Below are the density of states near the Fermi level and distance to the site's neighbours for 7 sulfur-doped crystals that contain phosphorus, calculated with PBEsol as implemented in GPAW.

\begin{tabular}{lrrrr}
\hline
crystal & crystal structure & defect & DOS within 0.4 eV of the Fermi level (states/eV per atom) & mean distance to neighbours (Å) \\
\hline
WP2 & Cmc2\_1 & S-doped, cell of 36 atoms & 0.18 & 2.1670 \\
SrCuP & P6\_3/mmc & S-doped, cell of 24 atoms & 0.31 & 2.4336 \\
MoP & WC type & S-doped, cell of 36 atoms & 0.38 & 2.4336 \\
BaIr2P2 & I4/mmm & S-doped, cell of 25 atoms & 0.46 & 2.4696 \\
Mo3P2C & R32 & S-doped, cell of 24 atoms & 0.45 & 2.4286 \\
HfRuP & P-62m & S-doped, cell of 27 atoms & 0.48 & 2.6044 \\
InBP2 & R3m & S-doped, cell of 28 atoms & 0.19 & 1.8989 \\
\hline
\end{tabular}

On the whole, a higher density of states near the Fermi level goes along with a larger distance to the site's neighbours in this set. This does not hold for S-doped Mo3P2C and S-doped SrCuP: the density of states near the Fermi level of S-doped Mo3P2C is higher (0.45 states/eV per atom compared with 0.31 states/eV per atom), but its distance to the site's neighbours is smaller, 2.4286 Å against 2.4336 Å. The density of states near the Fermi level spans from 0.18 states/eV per atom for S-doped WP2 up to 0.48 states/eV per atom for S-doped HfRuP.